## Mean nearest-neighbour distance and formation energy computed for crystals that contain nitrogen

What follows is a table of mean nearest-neighbour distance and formation energy for 18 crystals that contain nitrogen, computed with MACE-MPA-0 in MACE 0.3.16.

```
crystal     structure  mean nearest-neighbour distance (Å)  formation energy (eV/atom)
WMoN2            P3m1                                 1.98                       -0.19
GaInN2             Cm                                 2.02                       -0.21
NiSiN2           P3m1                                 1.78                       -0.32
AlGaSbN          P3m1                                 2.29                       -0.38
InAlN2           R-3m                                 2.16                       -0.38
CrMoN2             Cm                                 2.08                       -0.40
ZrW2MoN2         Amm2                                 2.09                       -0.41
VWCN              R3m                                 2.06                       -0.43
WN2          P6_3/mmc                                 1.64                       -0.43
Si2CN4           Aea2                                 1.50                       -0.73
Hf3Ge3N8           Pm                                 1.92                       -0.75
Ta3CN2            R32                                 2.23                       -0.78
Zr2NbMo3N6       P3m1                                 2.22                       -0.79
ScAlBN3          P3m1                                 1.77                       -1.01
Zr8Al2C3N3      P-3m1                                 2.38                       -1.11
Ti2Nb2CN3      I4/mmm                                 2.15                       -1.22
Al7GaN8            Cm                                 1.91                       -1.35
ZrTi2N3        I4/mmm                                 2.09                       -1.71
```

If you sort the crystals by mean nearest-neighbour distance, the formation energy jumps around without any clear trend. Averaged over the 4 crystals that contain tungsten, the formation energy is -0.36 eV/atom. For the remaining crystals the mean is -0.80 eV/atom.